For 18 crystals of space group P6/mmm, the table gives the formation energy, mean nearest-neighbour distance and density calculated with PBEsol in SIESTA. The column for mean atomic mass is derived from the formula alone.

```
crystal   formation energy (eV/atom)  mean nearest-neighbour distance (Å)  mean atomic mass (u)  density (g/cm³)
InBi2                          0.017                               3.2759                 177.6            9.687
Al2InBi3                       0.172                               3.0220                 132.6            8.135
BaSn5                         -0.403                               3.1612                 121.8            6.822
YNb6Sn6                       -0.351                               2.9189                 104.5            8.262
BaAs2                         -0.849                               2.9430                  95.7            5.687
YV6Sn6                        -0.268                               2.7848                  85.1            7.760
CdCu5                          0.102                               2.4745                  71.7            8.874
WS3                           -0.131                               2.3199                  70.0            4.287
SrCu5                         -0.024                               2.5661                  67.6            7.320
CaCu5                         -0.094                               2.5379                  59.6            6.800
CaNi5                         -0.068                               2.4557                  55.6            7.035
LiCu5                          0.128                               2.4638                  54.1            6.809
BaC2                           1.105                               2.1312                  53.8            7.276
LuH2Cl                        -1.218                               2.2248                  53.1            5.947
WMoO6                         -2.094                               1.9032                  47.0            5.187
WSeO6                         -1.097                               1.8995                  44.9            5.164
InH2Cl                        -0.070                               2.2369                  38.1            4.192
ZrB2                          -1.146                               2.0604                  37.6            6.185
```

Density ranges from 4.192 g/cm³ for InH2Cl to 9.687 g/cm³ for InBi2. As a rule, a higher density goes with a higher mean atomic mass in this table, though not in every case. Against the tendency, BaC2 has a higher density than BaAs2 (7.276 g/cm³ against 5.687 g/cm³) and still a mean atomic mass that is lower, 53.8 u against 95.7 u. Density is the mean atomic mass divided by the volume per atom. For BaAs2, a volume per atom of 27.9 Å³ against 12.3 Å³ for BaC2 more than offsets its heavier atoms, which is why BaAs2 is the less dense crystal. The density of BaSn5 is 6.822 g/cm³, close to the 6.800 g/cm³ of CaCu5, yet the mean atomic mass is 121.8 u against 59.6 u. The 3 crystals that contain tungsten have a mean density of 4.879 g/cm³, the others one of 7.119 g/cm³.